Band gap and ionisation energy of films that contain tin, computed values

For 9 films that contain tin, the band gap and ionisation energy given here were obtained from PBEsol calculations carried out with GPAW.

```
crystal	crystal structure	film	band gap (eV)	ionisation energy (eV)
Si2Ge3Sn(010)	Cm	8.1 Å, H-capped	1.064	4.529
YAuSn(110)	half-Heusler	4.7 Å	0.382	3.908
VSnO4(100)	Cmmm	13.0 Å	0.234	6.573
SnC(10-10)	wurtzite	6.1 Å, H-capped	2.286	4.612
Ge3Sn(010)	P2_1/m	4.1 Å, H-capped	2.419	5.344
Si3GeSn2(11-20)	P3m1	6.1 Å, H-capped	1.320	4.768
Sn3PbO8(100)	Cmmm	6.8 Å	1.037	7.737
SiSn(10-10)	P-3m1	7.3 Å, H-capped	0.899	4.587
SiGeSn(11-20)	P3m1	6.2 Å, H-capped	1.278	4.652
```

No consistent pattern links the band gap to the ionisation energy among the crystals listed. The band gap is largest for Ge3Sn(010), at 2.419 eV, and smallest for VSnO4(100), at 0.234 eV.